## Band gap, Poisson's ratio, mean nearest-neighbour distance and elastic constant C33 across crystals of two elements

We calculated the band gap, Poisson's ratio, mean nearest-neighbour distance and elastic constant C33 of 13 crystals of two elements with r2SCAN+rVV10, using the unnamed code, and collected the results in the table below.

```json
[
  {"crystal": "CrB2 (P6_3/mmc)", "band gap (eV)": 0.0, "Poisson's ratio": 0.17, "mean nearest-neighbour distance (Å)": 1.85, "C33 (GPa)": 723},
  {"crystal": "WO2 (P6_3/mmc)", "band gap (eV)": 1.2, "Poisson's ratio": 0.26, "mean nearest-neighbour distance (Å)": 2.03, "C33 (GPa)": 63},
  {"crystal": "TaSe2 (P6_3/mmc)", "band gap (eV)": 0.0, "Poisson's ratio": 0.27, "mean nearest-neighbour distance (Å)": 2.59, "C33 (GPa)": 49},
  {"crystal": "TaSe2 (CdI2 type)", "band gap (eV)": 0.0, "Poisson's ratio": 0.22, "mean nearest-neighbour distance (Å)": 2.59, "C33 (GPa)": 44},
  {"crystal": "MoTe2 (P6_3/mmc)", "band gap (eV)": 0.9, "Poisson's ratio": 0.20, "mean nearest-neighbour distance (Å)": 2.72, "C33 (GPa)": 43},
  {"crystal": "BN (P-6m2)", "band gap (eV)": 4.9, "Poisson's ratio": 0.22, "mean nearest-neighbour distance (Å)": 1.44, "C33 (GPa)": 38},
  {"crystal": "ZrSe2 (CdI2 type)", "band gap (eV)": 0.6, "Poisson's ratio": 0.22, "mean nearest-neighbour distance (Å)": 2.69, "C33 (GPa)": 38},
  {"crystal": "BN (R3m)", "band gap (eV)": 4.6, "Poisson's ratio": 0.22, "mean nearest-neighbour distance (Å)": 1.44, "C33 (GPa)": 38},
  {"crystal": "AlN (P-6m2)", "band gap (eV)": 2.4, "Poisson's ratio": 0.28, "mean nearest-neighbour distance (Å)": 1.81, "C33 (GPa)": 37},
  {"crystal": "NiCl2 (R-3m)", "band gap (eV)": 2.2, "Poisson's ratio": 0.26, "mean nearest-neighbour distance (Å)": 2.39, "C33 (GPa)": 30},
  {"crystal": "PbI2 (P3m1)", "band gap (eV)": 2.6, "Poisson's ratio": 0.29, "mean nearest-neighbour distance (Å)": 3.24, "C33 (GPa)": 19},
  {"crystal": "GaP (P6_3/mmc)", "band gap (eV)": 0.9, "Poisson's ratio": 0.30, "mean nearest-neighbour distance (Å)": 2.24, "C33 (GPa)": 18},
  {"crystal": "PbCl2 (P3m1)", "band gap (eV)": 3.1, "Poisson's ratio": 0.32, "mean nearest-neighbour distance (Å)": 2.91, "C33 (GPa)": 15}
]
```

On the whole, the Poisson's ratio drops as the elastic constant C33 rises, though not in every case. TaSe2 (P6_3/mmc) and BN (P-6m2) run the other way. The elastic constant C33 of TaSe2 (P6_3/mmc), at 49 GPa, is higher than the 38 GPa of BN (P-6m2), yet the Poisson's ratio of TaSe2 (P6_3/mmc) is higher, at 0.27 against 0.22.